Crystals of two elements: Fermi velocity and density of states near the Fermi level

I ran PBEsol calculations in SIESTA 5.4.2 for 9 crystals of two elements, and the table collects the resulting Fermi velocity and density of states near the Fermi level. I used crystal structures that had already been relaxed with PBE. Unlike the other values, the mean atomic mass comes straight from the chemical formula.

| crystal | structure | mean Fermi velocity (×10⁵ m/s) | mean atomic mass (u) | DOS within 0.2 eV of the Fermi level (states/eV per atom) |
|---|---|---|---|---|
| NiPt | R-3m | 3.2 | 126.9 | 1.559 |
| NiRu | P4/nmm | 3.3 | 79.9 | 1.361 |
| FePd | R-3m | 3.6 | 81.1 | 0.945 |
| VNi2 | Immm | 3.4 | 56.1 | 0.888 |
| Nb2Mn | P-3m1 | 4.7 | 80.2 | 0.774 |
| LaI | NiAs type | 3.7 | 132.9 | 0.548 |
| NbW2 | Fmmm | 7.8 | 153.5 | 0.456 |
| PtTe2 | CdI2 type | 5.4 | 150.1 | 0.420 |
| AlCu3 | Cu3Au type | 10.7 | 54.4 | 0.298 |

As a rule of thumb, the Fermi velocity and the density of states near the Fermi level pull in opposite directions here: where the Fermi velocity is higher, the density of states near the Fermi level tends to be lower. FePd and VNi2 break the pattern. With 3.6 ×10⁵ m/s, FePd has the higher Fermi velocity (against 3.4 ×10⁵ m/s for VNi2), while its density of states near the Fermi level of 0.945 states/eV per atom is higher than the 0.888 states/eV per atom of VNi2. Of all the crystals in the table, NiPt has the highest density of states near the Fermi level, 1.559 states/eV per atom. The lowest density of states near the Fermi level, 0.298 states/eV per atom, belongs to AlCu3.